Table of band gap and effective hole mass for crystals that contain sulfur

Below are 13 crystals that contain sulfur. For each one, GPAW 26.7.0 calculations at the GLLB-SC level give the band gap and effective hole mass shown. All calculations use geometries relaxed beforehand with PBE+D3(BJ).

| crystal | structure | band gap (eV) | hole mass (mₑ) |
|---|---|---|---|
| BiAsS2I2 | Pmc2_1 | 2.5 | 0.71 |
| HfSnS4 | P3m1 | 2.0 | 1.05 |
| ZrHf2S6 | C2/m | 1.7 | 0.72 |
| ZrHfS4 | P2/m | 1.7 | 0.71 |
| Hf3SeS5 | P31m | 1.6 | 0.64 |
| HfSn3SeS7 | P3m1 | 1.5 | 0.57 |
| ZrHfSn2Se2S6 | P3m1 | 1.2 | 0.38 |
| ZrSnSe3S | P3m1 | 1.1 | 0.58 |
| ZrHfSe2S2 | P2/m | 1.0 | 0.53 |
| ZrTiSn2S8 | P2 | 0.9 | 0.64 |
| Zr3SnSe7S | P3m1 | 0.8 | 0.34 |
| PtSnSeS3 | Pm | 0.8 | 0.43 |
| Hf3TeSe2S3 | P31m | 0.8 | 0.31 |

- As the effective hole mass rises, the band gap tends to rise too.
- Compare ZrTiSn2S8 and ZrHfSn2Se2S6: the effective hole mass is 0.64 mₑ for ZrTiSn2S8 and 0.38 mₑ for ZrHfSn2Se2S6, while the band gap is 0.9 eV and 1.2 eV. So ZrTiSn2S8 has the larger effective hole mass but a smaller band gap.
- HfSnS4 has the largest effective hole mass in the table, 1.05 mₑ, and Hf3TeSe2S3 has the smallest, 0.31 mₑ.
- If you average the effective hole mass over the 8 crystals that contain selenium, you get 0.47 mₑ. For the remaining crystals you get 0.77 mₑ.